We calculated the volume per atom and density of states near the Fermi level of 16 crystals that contain zirconium with PBEsol. The runs were done in SIESTA. The table below collects the results. The mean atomic mass column requires no calculation. The formula alone determines it.

| crystal | structure | volume per atom (Å³) | mean atomic mass (u) | DOS within 0.2 eV of the Fermi level (states/eV per atom) |
|---|---|---|---|---|
| ZrTi3N4 | Cmmm | 10.02 | 36.4 | 0.40 |
| ZrTi2WN4 | P-3m1 | 10.33 | 53.4 | 0.55 |
| ZrNb3N4 | Pm-3m | 10.91 | 53.2 | 0.45 |
| ZrWN2 | P-6m2 | 11.03 | 75.8 | 0.16 |
| Zr2Nb2C3N | R-3m | 11.75 | 52.3 | 0.36 |
| ZrAlNi2 | Heusler | 13.92 | 58.9 | 0.80 |
| ZrNiP2 | P4/nmm | 14.20 | 53.0 | 0.40 |
| ZrTaC2 | P-4m2 | 14.88 | 74.0 | 0.35 |
| ZrNbC | P3m1 | 15.12 | 65.4 | 0.95 |
| ZrNi | CsCl type | 15.66 | 75.0 | 1.09 |
| ZrRuAs | P-62m | 16.29 | 89.1 | 0.64 |
| ZrHfTa2Si4 | Pmm2 | 16.63 | 93.0 | 0.43 |
| Zr2SnC | P6_3/mmc | 17.70 | 78.3 | 0.39 |
| Zr3N | P6_322 | 17.81 | 71.9 | 0.69 |
| Zr4Al3 | P6/mmm | 19.31 | 63.7 | 0.53 |
| Zr6Ga2Ag | P-62m | 20.31 | 88.3 | 1.04 |

Zr6Ga2Ag has the largest volume per atom in the table, at 20.31 Å³. ZrTi3N4 has the smallest, at 10.02 Å³. A larger volume per atom usually goes with a higher mean atomic mass in this set. Zr4Al3 and ZrWN2 run against this trend. Zr4Al3 has the larger volume per atom (19.31 Å³ against 11.03 Å³). Yet its mean atomic mass is lower (63.7 u against 75.8 u). The trend likewise fails for Zr2Nb2C3N and ZrTi2WN4. With 11.75 Å³ against 10.33 Å³, Zr2Nb2C3N has the larger volume per atom. The mean atomic mass of Zr2Nb2C3N (52.3 u) is still lower than that of ZrTi2WN4 (53.4 u).